## Degree of spin polarisation near the Fermi level and density of states near the Fermi level of crystals that contain bismuth

This table holds calculated degree of spin polarisation near the Fermi level and density of states near the Fermi level for 13 crystals that contain bismuth. The method was PBEsol, and the program was VASP.

| crystal | structure | degree of spin polarisation (%) | DOS within 0.2 eV of the Fermi level (states/eV per atom) |
|---|---|---|---|
| AlFe2BiO6 | C2/m | 23.14 | 0.35 |
| MnCrBi2 | Pnnm | 21.21 | 0.62 |
| AlFeBi2O6 | C2/m | 60.40 | 0.29 |
| CeCu2BiSe2O2 | P4mm | 93.13 | 1.16 |
| AlRuBi2O6 | P4/mmm | 4.20 | 0.36 |
| NaFeBi2O6 | R3 | 69.03 | 0.31 |
| Fe2BiSbO6 | R3 | 99.75 | 0.43 |
| Cu3BiO4 | I-42m | 32.63 | 0.66 |
| CrCoBi2O6 | P4mm | 78.01 | 0.35 |
| TiAl2BiO6 | P4/mmm | 99.82 | 0.28 |
| CoRuBi2O6 | P4/mmm | 41.25 | 0.71 |
| V2AuBiO6 | Pmm2 | 45.55 | 0.39 |
| ScRuBi2O6 | P4/mmm | 25.50 | 0.37 |

Knowing the degree of spin polarisation near the Fermi level of a crystal here says little about its density of states near the Fermi level. The density of states near the Fermi level averages 0.32 states/eV per atom among the 4 crystals that contain aluminium and 0.56 states/eV per atom among the rest. CeCu2BiSe2O2 has the highest density of states near the Fermi level in the table, 1.16 states/eV per atom. The lowest belongs to TiAl2BiO6, with 0.28 states/eV per atom.